For 6 crystals of space group Pnma that contain nitrogen, the table gives the volume per atom and density as obtained from PBE calculations carried out with the unnamed plane-wave code. The mean atomic mass in the table is not a result of the calculations but follows directly from the chemical formula.

```
crystal  mean atomic mass (u)  volume per atom (Å³)  density (g/cm³)
PN                      22.49                  8.89              4.2
Si2N                    23.39                 13.96              2.8
AlN                     20.49                 12.10              2.8
BN                      12.41                  6.79              3.0
GaN                     41.87                 13.52              5.1
Hf3N4                   84.50                 12.28             11.4
```

The volume per atom ranges from 6.79 Å³ for BN to 13.96 Å³ for Si2N. On the whole, the volume per atom is larger where the mean atomic mass is higher. An exception is found in Hf3N4 and Si2N, where the crystal with the higher mean atomic mass, Hf3N4 (84.50 u against 23.39 u), has the smaller volume per atom, 12.28 Å³ against 13.96 Å³. The series BN 6.79 Å³, AlN 12.10 Å³, GaN 13.52 Å³ replaces a single element by the next one down its group, and each step raises the volume per atom.